## Maximum atomic spin moment and effective electron mass for a set of crystals that contain oxygen

Calculations with VASP at the PBE level furnish the maximum atomic spin moment and effective electron mass of the 6 crystals that contain oxygen collected in the following table.

```
crystal    structure  max. spin moment of an atom (μB)  electron mass (mₑ)
ZrTiNi2O6         R3                              1.55                 2.5
CdNiSi2O6       C2/c                              1.63                 2.9
VMn2BiO7          Cm                              3.60                 1.0
InFeBi2O6         R3                              3.93                 2.2
MgMnO2            Cm                              4.22                 0.3
YMn2O4          C2/c                              4.39                 1.2
```

- On the whole, crystals with a larger effective electron mass have a smaller maximum atomic spin moment, though the tendency is not without exceptions.
- The tendency does not hold for CdNiSi2O6 and ZrTiNi2O6. Although the effective electron mass of CdNiSi2O6 is larger (2.9 mₑ as against 2.5 mₑ), its maximum atomic spin moment of 1.63 μB is larger than the 1.55 μB of ZrTiNi2O6.
- At 4.39 μB, the maximum atomic spin moment of YMn2O4 is the largest in the table, whereas that of ZrTiNi2O6, at 1.55 μB, is the smallest.